Crystals of space group P6_3/mmc compared by mean nearest-neighbour distance and density

Using VASP with PBE, we calculated the mean nearest-neighbour distance and density of 10 crystals of space group P6_3/mmc. Here are the numbers. The mean atomic mass is not a calculated result. It follows directly from the formula.

```
crystal   mean nearest-neighbour distance (Å)  density (g/cm³)  mean atomic mass (u)
Re                                       2.75             20.7                 186.2
Au2Sn                                    2.88             13.5                 170.9
RuWN2                                    2.15             12.7                  78.2
GaHg3                                    3.18             11.1                 167.9
ZrZn3                                    2.75              7.2                  71.8
La3Al                                    3.31              6.0                 110.9
Zr3Al3C5                                 2.15              5.1                  37.7
CaHI                                     2.67              4.1                  56.0
AlInS3                                   2.44              3.7                  47.6
Al3Cu                                    2.53              3.7                  36.1
```

Among the 4 crystals that contain aluminium, the mean density comes to 4.6 g/cm³. The other crystals reach a mean of 11.5 g/cm³. There is a tendency for a higher mean atomic mass to come with a higher density, with some exceptions.

One exception is GaHg3 compared with RuWN2: GaHg3 has the higher mean atomic mass of the two (167.9 u against 78.2 u), yet its density is lower (11.1 g/cm³ against 12.7 g/cm³). Why is GaHg3 less dense than RuWN2 when its atoms are heavier? Each atom in GaHg3 has 25.16 Å³ to itself, against 10.20 Å³ in RuWN2, and that larger volume wins out.